The table lists the volume per atom and formation energy of 10 crystals of space group P-6m2, calculated with r2SCAN+D3(BJ) in VASP. Mean atomic mass is taken from the formula, not from the calculations.

| crystal | mean atomic mass (u) | volume per atom (Å³) | formation energy (eV/atom) |
|---|---|---|---|
| B6SbN5 | 21.4 | 11.617 | 0.6797 |
| YTaP2Cl2 | 67.1 | 20.632 | −0.4060 |
| MoSnS4 | 57.1 | 20.034 | −0.5531 |
| TaSnS4 | 71.3 | 20.951 | −0.7218 |
| Ta3ReS8 | 82.1 | 19.088 | −1.0536 |
| ZrMo3S8 | 53.0 | 18.876 | −1.1282 |
| TiMo3S8 | 49.3 | 18.121 | −1.1318 |
| HfMo3S8 | 60.2 | 18.797 | −1.1410 |
| Ga2CuSiO6 | 32.7 | 10.391 | −1.8245 |
| HfZnGa2O6 | 47.9 | 11.455 | −2.1279 |

A larger volume per atom mostly goes with a higher mean atomic mass in this table. One case against the trend: for YTaP2Cl2 the volume per atom is 20.632 Å³ and the mean atomic mass is 67.1 u, for Ta3ReS8 the volume per atom is 19.088 Å³ and the mean atomic mass is 82.1 u. The larger volume per atom here comes with the lower mean atomic mass.

TaSnS4 has the largest volume per atom in the table (20.951 Å³), and Ga2CuSiO6 has the smallest volume per atom (10.391 Å³). Along TiMo3S8 18.121 Å³, ZrMo3S8 18.876 Å³, HfMo3S8 18.797 Å³, one element moves down its group, and the volume per atom goes up at some steps and down at others. B6SbN5 (11.617 Å³) and HfZnGa2O6 (11.455 Å³) match in volume per atom. Their mean atomic mass differs: 21.4 u for B6SbN5, 47.9 u for HfZnGa2O6.